This section reports the elastic constant C13 and elastic constant C33 of 14 crystals that contain bismuth. The values were calculated with VASP, using PBE. The mean atomic mass in the table is not a calculated result but follows from the chemical formula.

```
crystal,structure,C13 (GPa),mean atomic mass (u),C33 (GPa)
Cs2Mg2BiSb,P4mm,8.3,107.53,17
K3Bi,P6_3/mmc,3.0,81.57,23
K2Ca2BiAs,P4mm,13.2,73.71,31
BiSb,R3m,19.8,165.37,32
Bi3Sb5,R3m,20.4,154.47,35
Ca4BiSbO,I4mm,24.0,72.44,60
Al3BiSb2,I-4m2,33.2,88.91,70
RuBiO3,R3c,98.8,71.61,135
NiBiO3,R3c,75.6,63.13,152
LiBiO3,R-3c,70.0,52.78,156
RbLi6BiO6,R-3m,36.1,30.86,171
GaBiO3,P6_3/mmc,132.5,65.34,197
Zr2Rh2BiSb,R3m,91.2,119.83,204
InBiN2,R-3m,84.8,87.95,245
```

In general, the elastic constant C33 is higher where the elastic constant C13 is higher. Compare RuBiO3 and RbLi6BiO6: the elastic constant C13 is higher for RuBiO3 (98.8 GPa against 36.1 GPa), whereas the elastic constant C33 of RuBiO3 is lower (135 GPa against 171 GPa). This does not follow the tendency. Of the crystals listed, GaBiO3 has the highest elastic constant C13, 132.5 GPa, and K3Bi has the lowest elastic constant C13, 3.0 GPa.